### Table of formation energy, Fermi velocity and volume per atom for crystals that contain indium

Below are calculated formation energy, Fermi velocity and volume per atom for 8 crystals that contain indium. Method: PBE, program: Quantum ESPRESSO. The mean atomic mass column isn't a calculated result. It follows directly from the formula.

```
crystal	structure	formation energy (eV/atom)	mean atomic mass (u)	mean Fermi velocity (×10⁵ m/s)	volume per atom (Å³)
ZrInCN	P4/mmm	-0.1211	58.02	7.37	13.21
In2F	CdI2 type	-0.9948	82.88	9.67	21.79
GaInAs2	P4/mmm	0.1240	83.60	8.49	22.42
InCuPd	P3m1	-0.2021	94.93	8.17	16.22
ZrMnInAu	P4mm	-0.1785	114.49	3.41	19.18
ZrInFeAu	P4mm	-0.1947	114.71	3.54	18.35
InAgAuPd	P3m1	-0.1080	131.52	8.67	18.57
InAu2Sb	P-6m2	-0.1553	157.63	9.38	23.65
```

Sorting by volume per atom tells little about formation energy. The two look unrelated in this set. GaInAs2 has the highest formation energy in the table at 0.1240 eV/atom, and In2F the lowest at -0.9948 eV/atom.